Here we look at 12 crystals that contain selenium. Their volumes per atom were calculated in UPET with PET-OMAD-S, and the table below shows the results. Keep in mind that the mean atomic mass needs no calculation at all: the formula alone determines it.

<table>
<tr><th>crystal</th><th>structure</th><th>mean atomic mass (u)</th><th>volume per atom (Å³)</th></tr>
<tr><td>BeSe</td><td>zinc blende</td><td>43.99</td><td>16.9</td></tr>
<tr><td>Mg3ZnSe2S2</td><td>I4/mmm</td><td>45.04</td><td>18.4</td></tr>
<tr><td>Na2LiGa3Se3S3</td><td>P31m</td><td>49.60</td><td>19.3</td></tr>
<tr><td>Zn6SeS5</td><td>P-4m2</td><td>52.63</td><td>19.7</td></tr>
<tr><td>Mg2Zn3CdSe3S3</td><td>P31m</td><td>57.52</td><td>22.8</td></tr>
<tr><td>AlCuSe2</td><td>P-4m2</td><td>62.12</td><td>21.3</td></tr>
<tr><td>YBiSeO2</td><td>Cmcm</td><td>81.77</td><td>17.5</td></tr>
<tr><td>Cs2NbCuSe4</td><td>Fddd</td><td>92.27</td><td>32.4</td></tr>
<tr><td>Sn5Se4S</td><td>R-3m</td><td>94.15</td><td>25.7</td></tr>
<tr><td>TaNbSe3</td><td>Pm</td><td>102.15</td><td>19.5</td></tr>
<tr><td>ZrPbSe3</td><td>P6_3/mmc</td><td>107.07</td><td>26.0</td></tr>
<tr><td>HgSnSe2</td><td>P4/mmm</td><td>119.31</td><td>24.2</td></tr>
</table>

If you plot the volume per atom against the mean atomic mass, most points follow a rising trend, so a higher mean atomic mass usually means a larger volume per atom. Not every pair follows the trend. Compare YBiSeO2 and Zn6SeS5: the mean atomic mass is 81.77 u for YBiSeO2 and 52.63 u for Zn6SeS5, while the volume per atom is 17.5 Å³ and 19.7 Å³, so here the volume per atom is smaller for the crystal whose mean atomic mass is higher.

Another counterexample is found in TaNbSe3 and Mg2Zn3CdSe3S3, since TaNbSe3 has the higher mean atomic mass of the two (102.15 u, compared with 57.52 u for Mg2Zn3CdSe3S3) and yet its volume per atom, 19.5 Å³, is smaller than the 22.8 Å³ of Mg2Zn3CdSe3S3. As for the volume per atom, the two ends of the range are marked by Cs2NbCuSe4 with 32.4 Å³ and by BeSe with 16.9 Å³.